**Crystals that contain magnesium: density, formation energy and mean nearest-neighbour distance**

Here we collect the density, formation energy and mean nearest-neighbour distance of 11 crystals that contain magnesium. Every value was calculated with MACE-MPA-0, using MACE 0.3.16.

```
crystal               structure  density (g/cm³)  formation energy (eV/atom)  mean nearest-neighbour distance (Å)
MgHf2CdFe4Re4                P1             13.0                      -0.022                                2.647
MgTlH3         cubic perovskite              5.9                       0.023                                2.177
MgZnSn4O10                 Amm2              5.6                      -1.877                                2.033
Mg3CdSiSnO8                 R3m              4.8                      -2.338                                1.908
MgCu2O3                  Cmc2_1              4.6                      -1.252                                1.961
MgSnSb2                     R3m              4.6                      -0.098                                2.812
Mg2SiSnN4                    C2              4.2                      -0.775                                1.911
Mg2AlInP2O10               P2_1              3.1                      -2.612                                1.675
MgSc2Si2O8                P-3c1              2.8                      -3.156                                1.727
MgSi2B2                    Pnnm              2.5                       0.107                                2.106
CaMg3                     Fm-3m              1.8                      -0.048                                3.224
```

On the whole, crystals with a higher formation energy also have a larger mean nearest-neighbour distance, though not every pair follows this. MgSi2B2 goes against this: its formation energy is higher than that of MgSnSb2 (0.107 eV/atom against -0.098 eV/atom), yet its mean nearest-neighbour distance is smaller (2.106 Å against 2.812 Å).

Keep in mind that these calculations say nothing about whether every crystal here can be made, and some are known only on paper.